For this report, the band gaps of 8 crystals that contain gallium were calculated with HSEsol using the unnamed plane-wave code, and the results are collected in the following table. For the structures, I used geometries that had been relaxed earlier with PBEsol. It should be said that the mean atomic mass does not come from the calculations but simply from the formula of each crystal.

\begin{tabular}{lrrr}
\hline
crystal & structure & mean atomic mass (u) & band gap (eV) \\
\hline
YGa2BN4 & Cm & 36.90 & 2.309 \\
YSc2Ga2N5 & I-4m2 & 38.83 & 2.949 \\
Y2Sc2Ga3N7 & Imm2 & 41.07 & 2.002 \\
GaCuO2 & P3m1 & 41.32 & 0.000 \\
Y2Sc2GaIn2N7 & Imm2 & 47.51 & 2.254 \\
GaIn2P3 & Imm2 & 65.38 & 1.671 \\
GaInAsP & R3m & 72.61 & 0.623 \\
Ga4In4BiSb3As4 & R3m & 100.76 & 0.154 \\
\hline
\end{tabular}

The two ends of the range of band gap are YSc2Ga2N5, with the largest band gap of 2.949 eV, and GaCuO2, with the smallest band gap of 0.000 eV. The band gap and the mean atomic mass appear to be inversely linked, since a larger band gap generally comes with a lower mean atomic mass in this set. GaIn2P3 does not follow this trend, however: its band gap is larger than that of GaCuO2 (1.671 eV against 0.000 eV), yet its mean atomic mass, 65.38 u, is higher than the 41.32 u of GaCuO2. The 4 crystals that contain yttrium have a mean band gap of 2.378 eV, compared with 0.612 eV for the rest.